**Gap between filled and empty levels and maximum atomic spin moment across point defects in crystals that contain silicon**

This entry collects the gap between filled and empty levels and maximum atomic spin moment of 6 point defects in crystals that contain silicon. All values come from r2SCAN calculations run in the unnamed code.

\begin{tabular}{lrrrr}
\hline
crystal & crystal structure & defect & gap between filled and empty levels (eV) & max. spin moment of an atom (μB) \\
\hline
SiGe & zinc blende & Re-doped, cell of 54 atoms & 0.00 & 0.66 \\
Si2N2O & Cmc2\_1 & Cd-doped, cell of 40 atoms & 0.16 & 0.50 \\
SiO2 & I-42d & 6.25\% Li & 0.00 & 0.55 \\
SiGe5N8 & I-4 & N vacancy (next to 3 Ge), cell of 27 atoms & 0.46 & 0.10 \\
SiC & R3m & 3.12\% O & 0.45 & 0.00 \\
SrSiO3 & cubic perovskite & H-doped, cell of 40 atoms & 0.91 & 0.16 \\
\hline
\end{tabular}

As a rule, though with exceptions, a crystal whose maximum atomic spin moment is larger has a smaller gap between filled and empty levels. Among the crystals that break the pattern are H-doped SrSiO3 and SiC with 3.12% O, where a larger maximum atomic spin moment for H-doped SrSiO3 (0.16 μB against 0.00 μB) goes with a larger gap between filled and empty levels (0.91 eV against 0.45 eV).